**Calculated minimum direct gap and electron affinity for films with (11-20) faces**

This table holds calculated values of minimum direct gap and electron affinity for 10 films with (11-20) faces. The calculations used PBEsol and were run in GPAW 26.7.0. The crystal structures had been relaxed with r2SCAN before these calculations.

```
crystal           crystal structure             film  minimum direct gap (eV)  electron affinity (eV)
Mg4Se3S(11-20)                P-6m2            8.9 Å                    2.279                     3.4
ZnBeCdSe3(11-20)               P3m1            7.9 Å                    1.966                     3.9
In2SbAs(11-20)                  R3m            4.5 Å                    1.601                     3.5
Hg2SeS(11-20)                  P3m1            4.2 Å                    1.483                     3.9
Si5Sn(11-20)                   P3m1  6.0 Å, H-capped                    1.465                     3.3
KBiS2(11-20)                   R-3m           10.4 Å                    1.140                     3.2
AlSb(11-20)                wurtzite            6.5 Å                    0.987                     4.5
Hg2TeS(11-20)                   R3m            6.6 Å                    0.807                     4.4
HfSiC2(11-20)                   R3m            8.2 Å                    0.796                     3.1
ZnCdO2(11-20)                  P3m1            8.4 Å                    0.718                     5.0
```

Across the table, the electron affinity and the minimum direct gap vary without a clear connection. The electron affinity is largest for ZnCdO2(11-20) at 5.0 eV and smallest for HfSiC2(11-20) at 3.1 eV.